**Crystals that contain molybdenum: density, density of states near the Fermi level and mean nearest-neighbour distance**

The following table holds 14 crystals that contain molybdenum. For each of them the density, density of states near the Fermi level and mean nearest-neighbour distance were calculated with r2SCAN, and the program used was the unnamed code.

```
crystal    structure  density (g/cm³)  DOS within 0.2 eV of the Fermi level (states/eV per atom)  mean nearest-neighbour distance (Å)
TiPtMo2     P4_2/mmc            11.60                                                      1.211                                 2.56
Ir9Mo          P-6m2            21.11                                                      1.039                                 2.70
AgPtW3Mo3       Pmmm            15.17                                                      0.622                                 2.79
Pt2WMo          Pmm2            18.31                                                      0.619                                 2.73
TaMoC2           R3m             9.37                                                      0.603                                 2.04
MoAs            Pnma             8.72                                                      0.540                                 2.54
TiMoC          I-4m2             6.68                                                      0.521                                 2.04
Ta2WMoC4        Pmm2            13.11                                                      0.487                                 2.22
Ti2WMoSi4       Pmm2             6.84                                                      0.430                                 2.57
TiMoSiC3        P3m1             4.76                                                      0.396                                 1.95
NbCu6Mo       P4/mmm             9.22                                                      0.395                                 2.54
TiVMoC2          R3m             6.54                                                      0.386                                 2.09
Al3Ru4Mo      I4/mmm             8.84                                                      0.353                                 2.59
VMoSi4          Cmmm             5.52                                                      0.330                                 2.56
```

The density of states near the Fermi level ranges from 0.330 states/eV per atom for VMoSi4 up to 1.211 states/eV per atom for TiPtMo2. In most of the table, the density grows with the density of states near the Fermi level, so that a higher density of states near the Fermi level tends to come with a higher density. One exception: TiMoC has a higher density of states near the Fermi level than NbCu6Mo (0.521 states/eV per atom against 0.395 states/eV per atom), while its density is lower (6.68 g/cm³ against 9.22 g/cm³). The mean density of states near the Fermi level is 0.817 states/eV per atom for the 3 crystals that contain platinum and 0.498 states/eV per atom for all the others.